I calculated the band gap and mean nearest-neighbour distance of 10 crystals that contain aluminium with WC, running ABINIT, and set out the values in the table below.

```
crystal	structure	band gap (eV)	mean nearest-neighbour distance (Å)
Al2Ir	antifluorite	0.0	2.54
NbAl	Cmmm	0.0	2.81
LiZrAlPd	F-43m	0.9	2.73
AlN	wurtzite	4.1	1.89
LiAlTe2	P3m1	0.6	2.75
LiHfAlPd	F-43m	0.8	2.72
NbAl3	I4/mmm	0.0	2.71
AlAgS2	P3m1	1.8	2.40
BaAl2	cubic Laves	0.0	3.15
AlBiO3	cubic perovskite	1.5	2.03
```

I find that band gap and mean nearest-neighbour distance tend to move in opposite directions: where the band gap is larger, the mean nearest-neighbour distance is usually smaller. I note an exception in LiZrAlPd and Al2Ir. Although LiZrAlPd has a larger band gap (0.9 eV) than Al2Ir (0.0 eV), its mean nearest-neighbour distance of 2.73 Å is larger than the 2.54 Å found for Al2Ir.